### Results for crystals of space group Pnma that contain oxygen: volume per atom and density

For 7 crystals of space group Pnma that contain oxygen we compute the volume per atom and density with PET-OMat-S in UPET. The table gives the values. We take the mean atomic mass directly from the formula, not from the calculations.

| crystal | volume per atom (Å³) | mean atomic mass (u) | density (g/cm³) |
|---|---|---|---|
| ZnSnO3 | 11.5 | 46.42 | 6.7 |
| CrInO3 | 11.0 | 42.96 | 6.5 |
| YNiO3 | 10.9 | 39.12 | 5.9 |
| La2TiO5 | 15.7 | 50.71 | 5.4 |
| LiFePO4 | 10.8 | 22.54 | 3.5 |
| GaInO3 | 11.0 | 46.51 | 7.0 |
| Ti2O3 | 9.2 | 28.75 | 5.2 |

The mean atomic mass and the volume per atom tend to move together: where the mean atomic mass is higher, the volume per atom is usually larger too. A case that does not fit is the comparison of GaInO3 (mean atomic mass 46.51 u, volume per atom 11.0 Å³) with ZnSnO3 (mean atomic mass 46.42 u, volume per atom 11.5 Å³), where the higher mean atomic mass is accompanied by a smaller volume per atom. La2TiO5 gives the largest volume per atom, 15.7 Å³. At the other end, Ti2O3 gives 9.2 Å³.